## Computed minimum optical phonon frequency and density of states near the Fermi level for crystals that contain molybdenum

What the table holds is the minimum optical phonon frequency and density of states near the Fermi level of 8 crystals that contain molybdenum, and every value comes from a vdW-DF-cx calculation run in SIESTA.

| crystal | structure | min. optical phonon at Γ (cm⁻¹) | DOS within 0.2 eV of the Fermi level (states/eV per atom) |
|---|---|---|---|
| MoP | WC type | 409.6 | 0.388 |
| NbMo2 | Fmmm | 149.2 | 0.533 |
| CoMo2 | Fmmm | 127.5 | 0.590 |
| WMoN2 | Pmm2 | 114.9 | 0.520 |
| ReMo2 | Fmmm | 106.7 | 0.887 |
| WMo | Cmme | 106.4 | 0.555 |
| HfMoN2 | P-6m2 | 104.5 | 0.627 |
| TaMoTe4 | Pm | 46.0 | 0.609 |

Broadly, crystals with a higher minimum optical phonon frequency have a lower density of states near the Fermi level, though not every pair follows this. One exception is ReMo2 against TaMoTe4: ReMo2 has the higher minimum optical phonon frequency (106.7 cm⁻¹ against 46.0 cm⁻¹), yet its density of states near the Fermi level is higher, 0.887 states/eV per atom against 0.609 states/eV per atom. A pair worth pointing out is ReMo2 and WMo, whose minimum optical phonon frequency is nearly equal at 106.7 cm⁻¹ and 106.4 cm⁻¹ while their density of states near the Fermi level clearly isn't, at 0.887 states/eV per atom and 0.555 states/eV per atom.